**Minimum direct gap and electron affinity across films with (001) faces**

For 8 films with (001) faces, we calculated the minimum direct gap and electron affinity with LDA, using VASP 6.6.1, and collect the results here.

```
crystal      crystal structure                    film  minimum direct gap (eV)  electron affinity (eV)
RbF(001)             rock salt                  16.4 Å                     5.28                    0.88
BaCO3(001)                Pnma                   4.4 Å                     3.70                    1.14
HfO2(001)               rutile                   4.8 Å                     2.47                    2.51
InCl(001)                    –  9 Å, In at the surface                     1.70                    3.69
HfWO4(001)              P2_1/c                   5.1 Å                     1.01                    3.85
Si(001)                diamond         9.6 Å, H-capped                     1.15                    4.02
AgTcO4(001)             I4_1/a                   8.3 Å                     1.04                    6.10
ZnSnO3(001)               C2/m                  17.4 Å                     1.47                    6.56
```

On the whole, entries whose minimum direct gap is larger show a smaller electron affinity. Compare ZnSnO3(001) and HfWO4(001): ZnSnO3(001) has the larger minimum direct gap, 1.47 eV against 1.01 eV, yet its electron affinity of 6.56 eV is larger than the 3.85 eV found for HfWO4(001).